The formation energy, mean nearest-neighbour distance and density of crystals of two elements from calculations

We use UPET with PET-OMAD-S to calculate the formation energy, mean nearest-neighbour distance and density of 7 crystals of two elements. The table shows the results. The formula of each crystal fixes its mean atomic mass, so this column is not a result of the calculations.

```
crystal           mean atomic mass (u)  formation energy (eV/atom)  mean nearest-neighbour distance (Å)  density (g/cm³)
KS (rock salt)                    35.6                      -0.278                               3.1543              1.9
BaS (P6_3/mmc)                    84.7                      -1.988                               3.0724              3.6
HfTi (R-3m)                      113.2                       0.102                               2.9865              9.8
BaAl2 (P4/nmm)                    63.8                      -0.238                               2.9651              3.8
CuSn (NiAs type)                  91.1                      -0.064                               2.5854              8.3
HfC (rock salt)                   95.3                      -1.011                               2.3051             12.9
Ta2C (Fd-3m)                     124.6                      -0.554                               2.1645             15.0
```

KS has the largest mean nearest-neighbour distance in the table (3.1543 Å), and Ta2C has the smallest mean nearest-neighbour distance (2.1645 Å). Most crystals follow one pattern here: the higher the density, the smaller the mean nearest-neighbour distance. HfTi does not follow this trend. Its density is higher than that of BaAl2 (9.8 g/cm³ against 3.8 g/cm³), but its mean nearest-neighbour distance is larger (2.9865 Å against 2.9651 Å).